We calculated mean nearest-neighbour distance and density for 7 crystals of three elements. The runs used PBEsol in GPAW 26.7.0. Results are in the table. Mean atomic mass comes from the chemical formula, not from the calculations.

| crystal | structure | mean nearest-neighbour distance (Å) | mean atomic mass (u) | density (g/cm³) |
|---|---|---|---|---|
| NaLaPd10 | P6/mmm | 2.720 | 102.2 | 9.6 |
| Ag2PdO2 | Immm | 2.126 | 70.8 | 8.8 |
| ZrNbN2 | P-6m2 | 2.211 | 53.0 | 8.0 |
| LiTaSe3 | R3c | 2.489 | 85.0 | 6.6 |
| BaHfS3 | P3m1 | 2.646 | 82.4 | 5.6 |
| ScInO3 | cubic perovskite | 2.168 | 41.6 | 5.4 |
| TaNbSe5 | I4mm | 2.426 | 95.5 | 4.1 |

The trend is positive. Crystals whose mean atomic mass is higher usually show a larger mean nearest-neighbour distance. Compare TaNbSe5 and BaHfS3. Mean atomic mass: 95.5 u and 82.4 u. Mean nearest-neighbour distance: 2.426 Å and 2.646 Å. So TaNbSe5 has the higher mean atomic mass but the smaller mean nearest-neighbour distance. The mean nearest-neighbour distance ranges from 2.126 Å for Ag2PdO2 to 2.720 Å for NaLaPd10.